## Results for crystals of space group P6_3mc: elastic constant C33 and lattice parameter a

Using SevenNet at the SevenNet-l3i5+D3(BJ) level, we calculated the elastic constant C33 and lattice parameter a of 11 crystals of space group P6_3mc. The results are tabulated below.

| crystal | C33 (GPa) | a (Å) |
|---|---|---|
| SiC | 457.5 | 3.072 |
| HfSiC2 | 268.8 | 3.306 |
| GaInS2 | 51.4 | 3.752 |
| ZnS | 135.2 | 3.803 |
| Ga2InP3 | 146.1 | 3.945 |
| MgS | 90.3 | 3.987 |
| CdS | 85.9 | 4.148 |
| In2TeSe | 40.6 | 4.174 |
| HgS | 78.6 | 4.190 |
| HgCdSe2 | 72.5 | 4.351 |
| Ga2InSb3 | 69.4 | 4.411 |

As a rule, though not in every case, the lattice parameter a is smaller where the elastic constant C33 is higher. Compare CdS with GaInS2: the former has the higher elastic constant C33, at 85.9 GPa against 51.4 GPa, but its lattice parameter a of 4.148 Å is larger than the 3.752 Å of GaInS2.

The elastic constant C33 decreases at each step along ZnS 135.2 GPa, CdS 85.9 GPa, HgS 78.6 GPa, in which a single element is replaced by the next one down its group. The elastic constant C33 ranges from 40.6 GPa for In2TeSe to 457.5 GPa for SiC.